For 12 crystals with the cubic Laves structure, the table gives the density, transverse speed of sound, lattice parameter a and density of states near the Fermi level. These values come from calculations with PBE, carried out in VASP.

| crystal | density (g/cm³) | transverse speed of sound (km/s) | a (Å) | DOS within 0.2 eV of the Fermi level (states/eV per atom) |
|---|---|---|---|---|
| ScAl2 | 3.009 | 4.792 | 7.5873 | 0.6 |
| CaAl2 | 2.428 | 4.184 | 8.0135 | 0.5 |
| YAl2 | 3.888 | 3.920 | 7.8737 | 0.6 |
| HfAl2 | 7.412 | 3.549 | 7.4688 | 0.3 |
| LaAl2 | 4.742 | 3.145 | 8.1446 | 0.6 |
| LuAl2 | 6.512 | 3.083 | 7.7585 | 0.6 |
| V2W | 11.126 | 2.944 | 6.9873 | 0.6 |
| CaNi2 | 5.600 | 2.754 | 7.2018 | 0.9 |
| LiPt2 | 12.848 | 2.348 | 7.4326 | 0.4 |
| CaPd2 | 7.245 | 2.276 | 7.7405 | 0.6 |
| CaIr2 | 12.938 | 2.201 | 7.5822 | 1.0 |
| CaPt2 | 12.463 | 2.172 | 7.7115 | 0.7 |

There is an inverse tendency here: a higher transverse speed of sound usually comes with a lower density. The tendency does not always hold. For HfAl2 the transverse speed of sound is 3.549 km/s, for CaNi2 it is 2.754 km/s. The density of HfAl2 is 7.412 g/cm³, which is higher than the 5.600 g/cm³ of CaNi2. Another case runs against the tendency. V2W has a higher transverse speed of sound than CaPd2, 2.944 km/s compared with 2.276 km/s, but its density of 11.126 g/cm³ is higher than the 7.245 g/cm³ found for CaPd2. With PBE, the volumes usually come out slightly too large, and the densities correspondingly slightly too low.